Crystals that contain boron, minimum optical phonon frequency and minimum direct gap

The table lists the minimum optical phonon frequency and minimum direct gap of 9 crystals that contain boron, calculated with r2SCAN+D3(BJ) in VASP 6.6.1.

<table>
<tr><th>crystal</th><th>structure</th><th>min. optical phonon at Γ (cm⁻¹)</th><th>minimum direct gap (eV)</th></tr>
<tr><td>BS</td><td>P-3m1</td><td>211</td><td>3.45</td></tr>
<tr><td>BSe</td><td>P-3m1</td><td>132</td><td>3.24</td></tr>
<tr><td>BP</td><td>wurtzite</td><td>224</td><td>2.94</td></tr>
<tr><td>BTe</td><td>P-3m1</td><td>95</td><td>2.81</td></tr>
<tr><td>BPS4</td><td>I222</td><td>84</td><td>2.51</td></tr>
<tr><td>InBN2</td><td>P-4m2</td><td>250</td><td>1.15</td></tr>
<tr><td>AlBPN</td><td>P-6m2</td><td>-67</td><td>1.00</td></tr>
<tr><td>B2PN</td><td>P-6m2</td><td>-205</td><td>0.58</td></tr>
<tr><td>Al3BSb2As2</td><td>Amm2</td><td>51</td><td>0.21</td></tr>
</table>

In the table, BS has the largest minimum direct gap, at 3.45 eV, and Al3BSb2As2 has the smallest minimum direct gap, at 0.21 eV. In most cases, a crystal whose minimum optical phonon frequency is higher also has a larger minimum direct gap. Compare InBN2 with BSe: the minimum optical phonon frequency is 250 cm⁻¹ and 132 cm⁻¹, so InBN2 has the higher minimum optical phonon frequency. The minimum direct gap of InBN2 (1.15 eV) is nevertheless smaller than that of BSe (3.24 eV). Averaged over the 3 crystals that contain nitrogen, the minimum direct gap is 0.91 eV. Averaged over the others, it is 2.53 eV.

Convention: a minus sign on a phonon frequency marks it as imaginary. Any such value means that the structure, as given, is not stable.